The following table gives calculated values for the minimum optical phonon frequency, formation energy, Young's modulus and density of 16 crystals of space group C2/m that contain selenium. The calculations were carried out in the unnamed plane-wave code with PBEsol.

```
crystal,min. optical phonon at Γ (cm⁻¹),formation energy (eV/atom),Young's modulus (GPa),density (g/cm³)
HgSn5Se6,34,-0.38,49,6.8
Ga2HgSe2,13,-0.39,28,6.3
GeSn5Se6,-38,-0.41,83,6.2
CdSn5Se6,40,-0.44,65,6.3
AlWSe4,55,-0.45,96,7.0
LiAsSe2,68,-0.55,47,4.8
Pb5SeS4,42,-0.56,82,7.9
HfCu2Se3,40,-0.73,68,7.5
Y2Si2Se7,-122,-0.89,45,4.3
Ti2FeSe2S2,126,-1.12,200,5.7
Mg6Se5S,104,-1.30,112,4.0
Mg5SeS4,108,-1.44,127,3.0
Sc2Se3,59,-1.67,71,4.6
Ba5SeS4,60,-2.14,64,4.6
Ca5SeS4,103,-2.19,99,3.0
La2SeNF,64,-2.44,78,6.0
```

The Young's modulus ranges from 28 GPa for Ga2HgSe2 to 200 GPa for Ti2FeSe2S2. The table suggests a connection between Young's modulus and minimum optical phonon frequency. Crystals with a higher Young's modulus usually show a higher minimum optical phonon frequency as well. The trend does not hold for GeSn5Se6 and LiAsSe2. Although the Young's modulus of GeSn5Se6 is higher (83 GPa compared with 47 GPa), its minimum optical phonon frequency of -38 cm⁻¹ is lower than the 68 cm⁻¹ of LiAsSe2. It is useful to divide the table into two groups. For the 6 crystals that contain sulfur, the mean Young's modulus is 114 GPa. For the other crystals it is 63 GPa. Beginners should take care when reading the phonon frequencies in this table. A negative entry does not describe an ordinary vibration but stands for an imaginary frequency, which means that the structure is not stable in the form given.